## Crystals that contain sulfur compared by band gaps

The band gaps listed here for 12 crystals that contain sulfur are calculated values (HISS+SOC, the unnamed code). Structures were relaxed beforehand with r2SCAN+D3(BJ). The mean atomic mass follows directly from each formula and is not an output of the calculations.

```
crystal          mean atomic mass (u)  band gap (eV)
WMo3Se6S2 (Cm)                     84          1.375
WMo3S8 (Imm2)                      61          1.444
WMo3SeS7 (Cm)                      65          1.448
WMo3Se4S4 (Cm)                     76          1.455
ZrS3 (P2_1/m)                      47          2.390
SiGe3S8 (I-42m)                    42          2.763
GeS2 (P4_2/nmc)                    46          2.842
Si3GeS8 (I-42m)                    34          2.886
SiS2 (P4_2/nmc)                    31          3.094
C4S3Cl4 (P-1)                      26          3.565
C4S3F4 (P-1)                       20          4.152
SO2 (Aea2)                         21          4.899
```

On the whole, the band gap is smaller for crystals whose mean atomic mass is higher. The tendency fails for WMo3Se4S4 compared with WMo3S8. Its mean atomic mass is higher (76 u against 61 u), but its band gap is larger (1.455 eV against 1.444 eV). Averaged over the 4 crystals that contain molybdenum, the band gap is 1.430 eV, against 3.324 eV for the rest. The band gap is largest for SO2 (4.899 eV) and smallest for WMo3Se6S2 (1.375 eV).